### Change in volume per atom and distance to the site's neighbours of point defects in crystals that contain selenium from calculation

For this numerical experiment the change in volume per atom and distance to the site's neighbours of 10 point defects in crystals that contain selenium were calculated with r2SCAN+D3(BJ), using VASP, and the results are collected in the following table.

| crystal | crystal structure | defect | change in volume (%) | mean distance to neighbours (Å) |
|---|---|---|---|---|
| Sn2SeS3 | Cm | 5.56% As | -0.57 | 2.67 |
| Sb4Te5Se | R3m | 20% As | -7.09 | 2.76 |
| Mo4SeS7 | P3m1 | 14.3% As | 0.69 | 2.62 |
| Bi3TeSe2 | P3m1 | 25% Cl | 1.25 | 2.93 |
| W3MoSe8 | P-6m2 | S-doped, cell of 36 atoms | -0.52 | 2.41 |
| WMoTe2Se2 | P3m1 | Bi-doped, cell of 36 atoms | -0.21 | 2.88 |
| MoSe2 | P6_3/mmc | 12.5% Au | 1.88 | 2.66 |
| TaSe2 | P6_3/mmc | Sb-doped, cell of 24 atoms | 3.31 | 2.75 |
| Sn3Se4S2 | P-3m1 | P-doped, cell of 36 atoms | -0.78 | 2.59 |
| GaInSe2 | P3m1 | Fe-doped, cell of 32 atoms | -0.31 | 2.49 |

In the present set, the change in volume per atom varies without any clear dependence on the distance to the site's neighbours.